For this report, the lattice parameter a, Fermi velocity and density of states near the Fermi level of 13 crystals with the Heusler structure were calculated with r2SCAN+rVV10 using the unnamed plane-wave code, and the results are collected in the following table.

```
crystal,a (Å),mean Fermi velocity (×10⁵ m/s),DOS within 0.2 eV of the Fermi level (states/eV per atom)
AlFe2Mo,5.799,1.92,0.78
Al2CoIr,5.831,3.38,0.40
Al2NiRu,5.833,4.50,0.37
Al2CuIr,5.959,8.51,0.34
NiCu2Sb,6.027,7.19,0.33
AlOs2Mo,6.101,3.78,0.58
NiCu2Pb,6.105,7.04,0.44
NiPd2Sn,6.193,6.29,0.55
NiCu2Bi,6.197,6.15,0.37
MnRh2Sn,6.231,6.22,0.29
AgPd2Sn,6.411,10.11,0.36
Li2TmIn,6.861,0.86,2.22
TmInAu2,6.895,1.99,2.29
```

The density of states near the Fermi level does not follow the lattice parameter a in any obvious pattern across this set of crystals. If the table is split into the 5 crystals that contain aluminium and the others, the mean lattice parameter a is 5.905 Å for the first group and 6.365 Å for the second. Of all the crystals in the table, TmInAu2 has the largest lattice parameter a at 6.895 Å, while AlFe2Mo has the smallest lattice parameter a at 5.799 Å.